### Films that contain magnesium: surface energy and band gap

This entry collects calculated values of the surface energy and band gap for 11 films that contain magnesium. All calculations were carried out in VASP 6.6.1 at the LDA level.

| crystal | crystal structure | film | surface energy (J/m²) | band gap (eV) |
|---|---|---|---|---|
| MgF2(001) | rutile | 4.5 Å | 1.36 | 5.656 |
| MgO(001) | rock salt | 8.3 Å | 1.17 | 3.723 |
| MgZn3CdS5(11-20) | R3m | 7.7 Å | 0.57 | 2.437 |
| MgCdTe2(11-20) | P3m1 | 6.8 Å | 0.38 | 2.139 |
| MgSe(001) | rock salt | 10.9 Å | 0.46 | 1.947 |
| Mg2ZnO3(10-10) | P-3m1 | 5.1 Å | 2.00 | 1.925 |
| MgSnTeS(11-20) | R3m | 18.3 Å | 0.52 | 0.442 |
| MgSnN2(11-20) | R3m | 8.4 Å | 1.61 | 0.163 |
| LiMg2Sn(010) | Cm | 10.0 Å | 0.67 | 0.000 |
| Mg3Cd(111) | Cu3Au type | 5.0 Å | 0.66 | 0.000 |
| Mg2Ni(101) | I4/mcm | 7.9 Å | 1.22 | 0.000 |

The surface energy ranges from 0.38 J/m² for MgCdTe2(11-20) to 2.00 J/m² for Mg2ZnO3(10-10). Comparing the band gap with the surface energy across the table reveals no evident trend. With almost equal band gap, namely 1.947 eV for MgSe(001) and 1.925 eV for Mg2ZnO3(10-10), the two crystals nevertheless show a clear difference in surface energy: 0.46 J/m² and 2.00 J/m².